**Poisson's ratio and density for a set of elemental crystals**

Listed below are 11 elemental crystals, each with its Poisson's ratio and density, all calculated with MACE-MPA-0 as implemented in MACE.

| crystal | structure | Poisson's ratio | density (g/cm³) |
|---|---|---|---|
| Li | R-3m | 0.35 | 0.6 |
| Sn | Pm-3m | 0.34 | 6.8 |
| Si | Ia-3 | 0.20 | 2.5 |
| Bi | Pm-3m | 0.34 | 9.9 |
| C | Ia-3 | 0.03 | 3.6 |
| La | fcc | 0.21 | 6.3 |
| Si | P6_3/mmc | 0.24 | 2.3 |
| Zr | fcc | 0.39 | 6.5 |
| Ac | fcc | 0.24 | 8.3 |
| Os | hcp | 0.22 | 22.2 |
| Sc | fcc | 0.27 | 3.0 |

The table offers no clear connection between the density of a crystal and its Poisson's ratio. At the extremes of the table are Zr, whose Poisson's ratio of 0.39 is the highest Poisson's ratio listed, and C, whose Poisson's ratio of 0.03 is the lowest Poisson's ratio.